Each of the 13 films that contain oxygen in the table was calculated with SCAN in VASP, and the columns give the resulting electron affinity, band gap and ionisation energy. A prior relaxation with LDA provided the crystal structures for these calculations.

```
crystal	crystal structure	film	electron affinity (eV)	band gap (eV)	ionisation energy (eV)
Ag2O(111)	–	8 Å, O at the surface	4.36	0.8	5.163
MgCd3O4(110)	–	14 Å, Mg at the surface	4.66	0.7	5.361
Ag6SeO2(111)	–	8 Å, Se at the surface	4.19	1.2	5.382
ZrO2(100)	P4_2/nmc	10.7 Å	1.96	3.9	5.878
CdO(110)	–	14 Å, Cd at the surface	5.46	0.5	5.915
ScInO3(11-20)	R3c	8.0 Å	3.88	2.8	6.679
YClO(101)	P4/nmm	6.6 Å	1.71	5.0	6.747
Ta2O5(110)	Cmmm	11.0 Å	3.97	2.8	6.815
AlGaO3(100)	C2/m	11.5 Å	3.15	3.9	7.080
TaNO(001)	P2_1/c	7.6 Å	5.03	2.1	7.164
SnSiO4(010)	Cmmm	12.8 Å	5.45	2.1	7.573
TiSiO4(010)	Cmmm	15.6 Å	6.59	1.3	7.843
HfGeO4(100)	Cmmm	12.9 Å	6.51	1.8	8.303
```

Where the band gap is larger, the electron affinity is usually smaller. Against this tendency, HfGeO4(100) combines a larger band gap than MgCd3O4(110) (1.8 eV against 0.7 eV) with an electron affinity that is larger (6.51 eV against 4.66 eV). The largest band gap in the table belongs to YClO(101) (5.0 eV), the smallest to CdO(110) (0.5 eV).